Density, volume per atom and minimum direct gap of crystals of space group R-3m

The table lists the density, volume per atom and minimum direct gap of 16 crystals of space group R-3m, calculated with PBE+D3(BJ) in VASP.

\begin{tabular}{lrrr}
\hline
crystal & density (g/cm³) & volume per atom (Å³) & minimum direct gap (eV) \\
\hline
Bi2S3 & 6.703 & 25.475 & 0.567 \\
HgBr2 & 6.649 & 30.000 & 1.676 \\
Al4C3 & 3.309 & 10.319 & 2.486 \\
InAgCl4 & 4.304 & 23.439 & 1.561 \\
InAgO2 & 7.057 & 14.983 & 0.977 \\
BaZnF4 & 5.003 & 15.417 & 4.186 \\
Tl2O & 10.196 & 23.059 & 0.453 \\
BP & 3.023 & 11.476 & 2.458 \\
La2Se3 & 5.359 & 31.898 & 2.093 \\
ZnBr2 & 4.951 & 25.175 & 3.262 \\
Bi2TeSe2 & 7.812 & 29.909 & 0.536 \\
LiLaBr4 & 4.702 & 27.396 & 1.867 \\
CsNaF2 & 4.171 & 19.295 & 5.623 \\
MgF2 & 3.024 & 11.404 & 6.702 \\
Li2TiWF12 & 3.091 & 15.903 & 2.618 \\
CdPtH6 & 6.093 & 10.682 & 3.396 \\
\hline
\end{tabular}

The density ranges from 3.023 g/cm³ for BP to 10.196 g/cm³ for Tl2O. The minimum direct gap tends to fall as the density rises across the table. BaZnF4 departs from this tendency: its density is higher than that of BP (5.003 g/cm³ against 3.023 g/cm³), yet its minimum direct gap is larger (4.186 eV against 2.458 eV). For the 4 crystals that contain fluorine, the density averages 3.822 g/cm³. The remaining crystals average 5.846 g/cm³. Although their density is almost equal, 3.023 g/cm³ for BP and 3.024 g/cm³ for MgF2, the two differ clearly in minimum direct gap: 2.458 eV against 6.702 eV.